## Table of densities for crystals of space group R-3m that contain oxygen

The densities shown here for 9 crystals of space group R-3m that contain oxygen come from PBEsol calculations run in VASP 6.6.1. The mean atomic mass isn't a calculated result. It follows directly from the formula.

| crystal | mean atomic mass (u) | density (g/cm³) |
|---|---|---|
| Li4SO | 12.6 | 1.8 |
| TiO2 | 26.6 | 3.1 |
| Ti8N5O3 | 31.3 | 5.5 |
| Cu2SiO3 | 33.9 | 6.0 |
| SnO2 | 50.2 | 6.4 |
| Mg3Cd5O8 | 47.7 | 6.8 |
| CoO | 37.5 | 7.0 |
| Ba2V3Tl5O12 | 74.6 | 7.6 |
| AuIrO2 | 105.3 | 13.4 |

Crystals with a higher density tend to have a higher mean atomic mass as well. Not every pair fits. The density of CoO is higher than that of SnO2 (7.0 g/cm³ against 6.4 g/cm³), and still the mean atomic mass of CoO is lower (37.5 u against 50.2 u). Why is SnO2 less dense than CoO when its atoms are heavier? Its volume per atom is 12.95 Å³, against 8.90 Å³ for CoO. Density is mean atomic mass divided by that volume, so the larger volume decides it. AuIrO2 comes out on top for density with 13.4 g/cm³, while Li4SO sits at the bottom with 1.8 g/cm³.